The numbers in this table are calculated, not measured: mean nearest-neighbour distance and ionisation energy for 10 single layers, from SCAN runs in VASP.

```
crystal	mean nearest-neighbour distance (Å)	ionisation energy (eV)
InI	3.1782	5.2
PbBi2Se4	2.9402	6.1
SnCl2	2.8596	7.0
BiSbS3	2.7412	6.5
ZrHfS4	2.5383	6.8
MoS2	2.4000	6.1
WS2	2.3974	5.9
ScAlCl6	2.3472	8.4
SnO	2.1131	5.7
AlBN2	1.5296	5.5
```

InI comes out with the largest mean nearest-neighbour distance, 3.1782 Å. The smallest mean nearest-neighbour distance belongs to AlBN2, at 1.5296 Å. Sorting by mean nearest-neighbour distance leaves the ionisation energy column without any clear trend.